## On the density of states near the Fermi level and work function of films that contain lithium

For 17 films that contain lithium, the density of states near the Fermi level and work function were calculated with PBE, using VASP 6.6.1. The results are collected in the following table. The calculations started from structures that had already been relaxed with PBEsol.

```
crystal            crystal structure                    film  DOS within 0.2 eV of the Fermi level (states/eV per atom)  work function (eV)
Li2ScAg2(110)                   C2/m                   3.5 Å                                                      0.786               2.788
LiZn(110)                  CsCl type                   4.3 Å                                                      0.564               2.982
LiIn2Ru(110)                 Heusler                  11.4 Å                                                      0.558               4.157
Li5Mg(10-10)                   P-62m                   9.1 Å                                                      0.552               3.003
LiMoO2(11-20)                   R-3m                   4.1 Å                                                      0.494               2.975
LiMnAs(100)                   P4/nmm                   9.6 Å                                                      0.472               3.327
LiOsO3(11-20)                   R-3c                  10.2 Å                                                      0.446               5.232
Li2Al10Cd3(100)                    –  7 Å, Li at the surface                                                      0.444               3.728
CaLiAl4Si4(11-20)                  –  8 Å, Li at the surface                                                      0.422               4.829
LiCdAg2(110)                       –  9 Å, Cd at the surface                                                      0.388               3.710
LiCdCu2(10-10)              P6_3/mmc                   7.3 Å                                                      0.383               4.215
Li3Au(110)                     Fm-3m                   6.6 Å                                                      0.377               3.416
RbLi2Sn9(0001)                     –  8 Å, Li at the surface                                                      0.361               3.272
LiCdSn(11-20)               P6_3/mmc                   9.6 Å                                                      0.333               4.011
LiBeCuIr(110)                  F-43m                   9.8 Å                                                      0.333               3.685
Li9Al4(001)                     C2/m                  15.5 Å                                                      0.270               2.893
LiNb2O5(010)                    Pmmn                  12.1 Å                                                      0.222               3.352
```

The values of the work function were scattered without a clear pattern when set against the density of states near the Fermi level. With a density of states near the Fermi level of 0.564 states/eV per atom for LiZn(110) and 0.558 states/eV per atom for LiIn2Ru(110), the two were almost equal in this respect, yet their work function differed clearly, at 2.982 eV against 4.157 eV.